# Calculated maximum atomic spin moment, density and formation energy of crystals of four elements

The table below lists the maximum atomic spin moment, density and formation energy of 12 crystals of four elements, as calculated with rev-vdW-DF2 in VASP.

```
crystal     structure  max. spin moment of an atom (μB)  density (g/cm³)  formation energy (eV/atom)
PdReSe2S2        P3m1                             0.743            7.199                      −0.172
V2WSe4S2         P3m1                             0.804            6.189                      −0.779
HfVSe2S2        P-3m1                             1.072            5.936                      −1.190
VSnSe3S          P3m1                             1.262            5.395                      −0.492
Zr2HfVTe8        P3m1                             1.458            6.972                      −0.716
CuMoP2S6           C2                             2.105            3.537                      −0.343
FePdAsCl         Pmm2                             2.767            5.710                      −0.052
CrGaS2Cl2        Pmm2                             2.838            3.507                      −0.942
Cr2SeBr2O        Pmm2                             3.072            4.816                      −0.883
Mn2P2Se3S3         Cm                             4.142            3.880                      −0.339
MnSnBr2O2        Pmm2                             4.276            5.022                      −1.292
TiMnBr2O2        Pmm2                             4.304            4.372                      −1.969
```

A tendency can be seen in the table: where the maximum atomic spin moment is larger, the density is usually lower. An exception to this is found in MnSnBr2O2 and CuMoP2S6. The maximum atomic spin moment of MnSnBr2O2 is larger (4.276 μB against 2.105 μB), yet its density is higher, at 5.022 g/cm³ compared with 3.537 g/cm³. A further exception is given by TiMnBr2O2 and CrGaS2Cl2: TiMnBr2O2 has the larger maximum atomic spin moment (4.304 μB against 2.838 μB), yet its density of 4.372 g/cm³ is higher than the 3.507 g/cm³ found for CrGaS2Cl2.